# Calculated degree of spin polarisation near the Fermi level, net spin moment per atom and density of states near the Fermi level for crystals of space group P-4m2

The table gives calculated values of the degree of spin polarisation near the Fermi level, net spin moment per atom and density of states near the Fermi level for 9 crystals of space group P-4m2. The calculations were done in GPAW 26.7.0 with PBE. The crystal structures used here had been relaxed beforehand with a different method, PBEsol. The column with the mean atomic mass follows from the formula alone and is not a calculated result.

```
crystal,mean atomic mass (u),degree of spin polarisation (%),net moment per atom (μB),DOS within 0.2 eV of the Fermi level (states/eV per atom)
CeIn3Hg2Rh,141,54.8,0.094,1.2
CeIn3Cd2Rh,116,56.8,0.094,1.3
Co3Cu3Pt2,95,65.7,0.753,1.1
Mn2TeSe,79,37.4,2.414,0.5
AlFeCu3Pd3,74,59.9,0.450,0.6
HfVS4,60,86.3,0.173,0.5
CrAl2FeGe2,51,28.4,0.477,0.4
TiTaO4,49,83.9,0.151,0.7
TiNbO4,34,89.3,0.156,0.7
```

On the whole, the net spin moment per atom tends to be smaller where the density of states near the Fermi level is higher. Co3Cu3Pt2 and HfVS4 go against this tendency. Co3Cu3Pt2 has the higher density of states near the Fermi level of the two (1.1 states/eV per atom against 0.5 states/eV per atom), but its net spin moment per atom (0.753 μB) is larger than that of HfVS4 (0.173 μB).